Computed values of volume per atom and transverse speed of sound for crystals of space group Immm

For 16 crystals of space group Immm, the volume per atom and transverse speed of sound were calculated with PBEsol, using VASP 6.6.1, and are given below.

| crystal | volume per atom (Å³) | transverse speed of sound (km/s) |
|---|---|---|
| KAg2Cl3 | 23.0 | 1.20 |
| Ba5Se4S | 34.4 | 2.16 |
| Mg2SnTe3 | 27.8 | 2.22 |
| AgW3 | 15.9 | 2.29 |
| Ta2WMo | 16.4 | 2.30 |
| Li9Bi2Sb | 17.9 | 2.30 |
| Ba2PdO3 | 17.0 | 2.61 |
| Sr2PdO3 | 14.8 | 3.19 |
| VMo3 | 14.7 | 3.46 |
| Ca2PdO3 | 12.9 | 3.61 |
| CaMg3H8 | 11.2 | 3.74 |
| Sc2TaNbO8 | 11.8 | 4.03 |
| Mg6SiGe2 | 21.3 | 4.06 |
| HfSiGe2O8 | 9.8 | 4.20 |
| Sc3In2N5 | 11.8 | 4.46 |
| Mg4ZnO5 | 9.4 | 5.12 |

Where the transverse speed of sound was higher, the volume per atom was usually smaller. Mg6SiGe2 and Sr2PdO3 went against this. With a transverse speed of sound of 4.06 km/s, Mg6SiGe2 exceeded Sr2PdO3, at 3.19 km/s, yet the volume per atom of Mg6SiGe2 was 21.3 Å³ and thus larger than the 14.8 Å³ of Sr2PdO3.